Below are 8 films with (111) faces with their surface energy, maximum atomic spin moment and work function, all computed with PBE using VASP 6.6.1.

| crystal | crystal structure | film | surface energy (J/m²) | max. spin moment of an atom (μB) | work function (eV) |
|---|---|---|---|---|---|
| Tb3Al(111) | Cu3Au type | 5.5 Å | 0.9 | 5.76 | 3.333 |
| InNi3(111) | Cu3Au type | 8.6 Å | 1.2 | 0.30 | 4.575 |
| Fe3Si(111) | Cu3Au type | 8.3 Å | 1.9 | 2.31 | 4.768 |
| GaNi3(111) | Cu3Au type | 6.2 Å | 1.6 | 0.35 | 4.791 |
| FePd3(111) | Cu3Au type | 11.2 Å | 1.4 | 3.30 | 4.938 |
| FeNi3(111) | Cu3Au type | 4.1 Å | 2.0 | 2.91 | 4.957 |
| Co(111) | fcc | 12.2 Å | 2.1 | 1.73 | 4.977 |
| Co3W(111) | Cu3Au type | 8.3 Å | 2.6 | 0.62 | 5.115 |

No pattern connecting surface energy and maximum atomic spin moment emerges from this table. The maximum atomic spin moment ranges from 0.30 μB for InNi3(111) to 5.76 μB for Tb3Al(111).